Using MS2 within GPAW 26.7.0, we calculated the formation energy, mean nearest-neighbour distance and band gap of 9 crystals that contain barium. The results are collected in the table. The mean atomic mass requires no calculation and is obtained from the chemical formula.

```
crystal,mean atomic mass (u),formation energy (eV/atom),mean nearest-neighbour distance (Å),band gap (eV)
BaSrHf2O6 (Fm-3m),67.79,-3.38,2.25,3.9
BaHfN2 (P4/nmm),85.96,-1.36,2.23,1.4
BaLiAs (P-6m2),73.06,-1.02,2.89,0.8
BaAuAs (P-6m2),136.41,-0.94,2.90,0.0
BaAgAs (P-6m2),106.71,-0.79,2.92,0.0
BaCuAs (P-6m2),91.93,-0.76,2.78,0.0
BaScGeH (P-6m2),63.98,-0.61,2.54,0.0
BaAlGeH (P3m1),59.49,-0.61,2.15,0.9
BaGaGeH (P3m1),70.17,-0.54,2.17,0.3
```

Of all entries, BaAgAs shows the largest mean nearest-neighbour distance, 2.92 Å, whereas the mean nearest-neighbour distance of BaAlGeH, 2.15 Å, is the smallest. The mean nearest-neighbour distance generally follows the mean atomic mass, being larger in crystals whose mean atomic mass is higher. A counterexample is given by BaHfN2 and BaScGeH. With a mean atomic mass of 85.96 u, BaHfN2 exceeds BaScGeH (63.98 u) in this respect, but its mean nearest-neighbour distance, 2.23 Å, is smaller than the 2.54 Å found for BaScGeH. In the series BaCuAs 2.78 Å, BaAgAs 2.92 Å, BaAuAs 2.90 Å, where a single element is replaced by the next member of its group, the mean nearest-neighbour distance does not change monotonically.